Calculated maximum shift of a host atom and outward shift of the neighbours of point defects in crystals that contain molybdenum

We calculated the maximum shift of a host atom and outward shift of the neighbours of 11 point defects in crystals that contain molybdenum with EAM. The runs were done in LAMMPS 22 Jul 2025. The table shows the results.

```
crystal	crystal structure	defect	max. shift of a host atom (Å)	mean outward shift of neighbours (Å)
TaW6Mo	P2/m	Mo-on-Ta antisite, cell of 32 atoms	0.020	0.000
ZrMo2	cubic Laves	Mo-on-Zr antisite, cell of 24 atoms	0.032	-0.026
TaWMo2	Heusler	Ta vacancy, cell of 31 atoms	0.054	-0.050
WMo	P4/mmm	Mo vacancy, +0.75% biaxial strain in the (001) plane, cell of 31 atoms	0.062	-0.049
TaMo	Cmmm	Ta vacancy, cell of 31 atoms	0.069	-0.059
W3Mo	P2/m	W vacancy (site 2 of 2), cell of 31 atoms	0.078	-0.056
W4Mo3	I4/mmm	W vacancy (next to 4 Mo and 4 W), cell of 34 atoms	0.080	-0.058
Pt6WMo2	C2/m	Pt vacancy (next to 5 Mo and 7 Pt), cell of 26 atoms	0.085	-0.064
TaCo3Ni3Mo	Amm2	Co-on-Mo antisite, cell of 32 atoms	0.091	-0.035
TiTaMo4	Amm2	Mo vacancy (next to 4 Mo, 2 Ta and 2 Ti), cell of 35 atoms	0.140	-0.090
TaCo6Mo	P4/mmm	Co vacancy (next to 8 Co and 4 Mo), cell of 31 atoms	0.313	-0.066
```

The maximum shift of a host atom and the outward shift of the neighbours tend to move in opposite directions. A larger maximum shift of a host atom mostly goes with a smaller outward shift of the neighbours. Compare the Co-on-Mo antisite in TaCo3Ni3Mo and the Ta vacancy in TaMo. The Co-on-Mo antisite in TaCo3Ni3Mo has a larger maximum shift of a host atom, 0.091 Å against 0.069 Å. Yet its outward shift of the neighbours is larger, -0.035 Å against -0.059 Å.